The table below lists the energy above the bulk, effective electron mass and effective hole mass of 11 sheets that contain selenium, all calculated with LDA in VASP.

```
crystal,form,energy above the bulk (J/m²),electron mass (mₑ),hole mass (mₑ)
GaSe,single layer,0.145,0.15,2.979
SnSe2,4 layers,0.213,0.34,0.936
WMoSeS3,2 layers,0.218,0.80,1.179
Ga2TeSe,single layer,0.162,0.15,0.178
HfSeS,3 layers,0.217,0.36,0.190
InSe,2 layers,0.170,0.14,1.648
MoSe2,3 layers,0.209,0.55,1.006
WSeS,3 layers,0.248,0.57,1.045
SnSeS,4 layers,0.196,0.35,1.476
In2TeSe,single layer,0.173,0.16,0.204
HfSe2,single layer,0.229,0.29,0.154
```

Of all the entries, GaSe has the lowest energy above the bulk (0.145 J/m²), while WSeS has the highest (0.248 J/m²). On the whole, effective electron mass and energy above the bulk rise together here. Where the effective electron mass is larger, the energy above the bulk is usually higher as well. MoSe2 and HfSe2 go against the trend. The effective electron mass is larger for MoSe2 (0.55 mₑ versus 0.29 mₑ), but the energy above the bulk of MoSe2 (0.209 J/m²) is lower than that of HfSe2 (0.229 J/m²). Averaged over the 4 crystals that contain sulfur, the energy above the bulk comes to 0.220 J/m², compared with 0.186 J/m² for the remaining ones.